Listed are 10 crystals that contain titanium with their bulk modulus, mean nearest-neighbour distance and Poisson's ratio, as calculated by SevenNet-0 in SevenNet. The mean atomic mass follows directly from the formula of each crystal and is not a calculated result.

```
crystal	bulk modulus (GPa)	mean atomic mass (u)	mean nearest-neighbour distance (Å)	Poisson's ratio
LiYTi2O6 (Pmn2_1)	127	28.76	1.93	0.3042
Ti2ZnCdO6 (R3)	153	36.95	1.94	0.3688
ZrTi2TaO8 (Cmm2)	196	41.32	1.99	0.3214
Hf2Ti2VN5 (R3m)	257	57.37	2.16	0.3523
TiNi2MoSi2 (Pmc2_1)	188	52.90	2.38	0.3767
TiNbCo4 (Pmma)	187	62.75	2.49	0.3684
Ti3CoPd2Ge3 (Amm2)	134	70.36	2.49	0.3846
Ti2Pd2SiGe (Pmn2_1)	149	68.21	2.52	0.3985
TiAl12 (Im-3)	77	28.59	2.73	0.3733
TiMo (CsCl type)	193	71.91	2.74	0.4141
```

Of the crystals listed, TiMo has the highest Poisson's ratio, at 0.4141, and LiYTi2O6 the lowest, at 0.3042. A higher Poisson's ratio mostly goes with a larger mean nearest-neighbour distance. One departure from this is found for Ti2ZnCdO6 compared with Hf2Ti2VN5. The Poisson's ratio is higher for Ti2ZnCdO6 (0.3688 against 0.3523), but the mean nearest-neighbour distance is smaller (1.94 Å against 2.16 Å). For Ti2ZnCdO6 (0.3688) and TiNbCo4 (0.3684), the Poisson's ratio is nearly the same, whereas the mean nearest-neighbour distance is 1.94 Å for the former and 2.49 Å for the latter.